## Computed values: distance to the site's neighbours and maximum atomic spin moment of point defects in crystals that contain silicon

In this example, VASP 6.6.1 and PBE were used to calculate the distance to the site's neighbours and maximum atomic spin moment for 11 point defects in crystals that contain silicon, and the results are collected in the table below.

<table>
<tr><th>crystal</th><th>crystal structure</th><th>defect</th><th>mean distance to neighbours (Å)</th><th>max. spin moment of an atom (μB)</th></tr>
<tr><td>FeCo2Si</td><td>Heusler</td><td>25% Ge</td><td>2.4758</td><td>2.8</td></tr>
<tr><td>Zr2TiSiO8</td><td>I-4m2</td><td>Sb-doped, cell of 48 atoms</td><td>1.9709</td><td>0.2</td></tr>
<tr><td>Si3Ge3N8</td><td>Pm</td><td>Sb-doped, cell of 28 atoms</td><td>2.0379</td><td>0.2</td></tr>
<tr><td>OsSi</td><td>P2_13</td><td>25% Co</td><td>2.3659</td><td>0.6</td></tr>
<tr><td>Hf2SiGeO8</td><td>I-4</td><td>12.5% N</td><td>1.8347</td><td>0.5</td></tr>
<tr><td>TiSiC2</td><td>P3m1</td><td>N-doped, cell of 48 atoms</td><td>1.9903</td><td>0.1</td></tr>
<tr><td>Si3N4</td><td>P6_3/m</td><td>6.25% C</td><td>1.8237</td><td>0.4</td></tr>
<tr><td>MgZnSi2O6</td><td>R3</td><td>25% Ga</td><td>1.9709</td><td>0.1</td></tr>
<tr><td>Si</td><td>I-43m</td><td>Ga-doped, cell of 46 atoms</td><td>2.4432</td><td>0.1</td></tr>
<tr><td>SiGeO4</td><td>C222_1</td><td>12.5% N</td><td>1.7826</td><td>0.6</td></tr>
<tr><td>SiGeN2O</td><td>Cm</td><td>In-doped, cell of 30 atoms</td><td>2.0691</td><td>0.2</td></tr>
</table>

The largest distance to the site's neighbours belongs to FeCo2Si with 25% Ge, at 2.4758 Å. At the other end sits SiGeO4 with 12.5% N, whose distance to the site's neighbours of 1.7826 Å is the smallest in the table. Within this table, knowing the distance to the site's neighbours of a crystal does not help to predict its maximum atomic spin moment in any clear way.